The table lists the defect formation energy and density of states near the Fermi level of 16 point defects in crystals that contain hafnium, calculated with PBEsol in CP2K 2026.2.

```
crystal     crystal structure                                              defect  defect formation energy (eV)  DOS within 0.4 eV of the Fermi level (states/eV per atom)
HfNb3C4                  R-3m                    C interstitial, cell of 33 atoms                           4.8                                                        0.3
Hf3Ti3N4                  R32                   Ti interstitial, cell of 41 atoms                           5.3                                                        0.4
HfTiSi4                  F222         Si vacancy (14-fold site), cell of 35 atoms                           2.6                                                        0.4
HfSnTe2S2                Imma                  S-on-Sn antisite, cell of 24 atoms                           1.9                                                        0.3
HfSi                     Pnma                    O interstitial, cell of 33 atoms                          -1.9                                                        0.3
HfNbCN                  P-6m2                         N vacancy, cell of 31 atoms                           3.3                                                        0.3
HfGe2                    Cmcm                    H interstitial, cell of 31 atoms                           1.1                                                        0.3
HfTa2Nb3N6               Amm2   Nb-on-Ta antisite (site 2 of 2), cell of 24 atoms                           0.0                                                        0.3
Hf3P2                    Pnma                    O interstitial, cell of 41 atoms                          -4.5                                                        0.4
Hf2Ti3CN4                 R3m                    N interstitial, cell of 41 atoms                           3.3                                                        0.3
Zr2Hf2C3N                R-3m                    C interstitial, cell of 33 atoms                           4.6                                                        0.2
Hf2TaC3                 P-3m1                        Hf vacancy, cell of 23 atoms                           8.4                                                        0.3
Hf2Ge                  I4/mcm                        Hf vacancy, cell of 23 atoms                           4.2                                                        0.6
HfNi5                   F-43m  Hf-on-Ni antisite (16-fold site), cell of 24 atoms                           0.7                                                        0.9
Hf2TiNbN4                Pmmm                 Ti-on-Nb antisite, cell of 32 atoms                          -1.4                                                        0.4
ZrHfN2                 P4/nmm                 Zr-on-Hf antisite, cell of 32 atoms                           0.1                                                        0.3
```

The Hf vacancy in Hf2TaC3 has the highest defect formation energy in the table (8.4 eV), and the O interstitial in Hf3P2 has the lowest defect formation energy (-4.5 eV). Knowing the density of states near the Fermi level of a crystal in this table says little about its defect formation energy. A mean defect formation energy of 4.9 eV holds for the 5 crystals that contain carbon. The rest average 0.7 eV. The energies refer to neutral defects and to atoms taken from or returned to the pure elements.